# Computed work function and density of states near the Fermi level of films with (110) faces

The table lists the work function and density of states near the Fermi level of 9 films with (110) faces, calculated with LDA in CP2K. The crystal structures had been relaxed with PBE before these calculations.

\begin{tabular}{lrrrr}
\hline
crystal & crystal structure & film & work function (eV) & DOS within 0.2 eV of the Fermi level (states/eV per atom) \\
\hline
TiSiGe(110) & F222 & 8.5 Å & 4.12 & 0.58 \\
ZrTi2N3(110) & I4/mmm & 4.4 Å & 2.85 & 0.50 \\
La2CuSi(110) & P4/mmm & 10.3 Å & 3.33 & 0.77 \\
CoNiSi2(110) & Pmm2 & 8.7 Å & 5.09 & 0.58 \\
TiCu(110) & P4/nmm & 6.6 Å & 4.47 & 1.03 \\
Al2Cu(110) & Immm & 11.3 Å & 4.19 & 0.36 \\
YAlSi(110) & Cmcm & 14.9 Å & 4.21 & 0.46 \\
MgCd(110) & Pmma & 4.1 Å & 3.73 & 0.47 \\
CrS2(110) & I-42d & 9.0 Å & 5.41 & 0.37 \\
\hline
\end{tabular}

No clear relation between the density of states near the Fermi level and the work function was found in this table. Of the crystals listed, CrS2(110) had the largest work function (5.41 eV) and ZrTi2N3(110) the smallest (2.85 eV).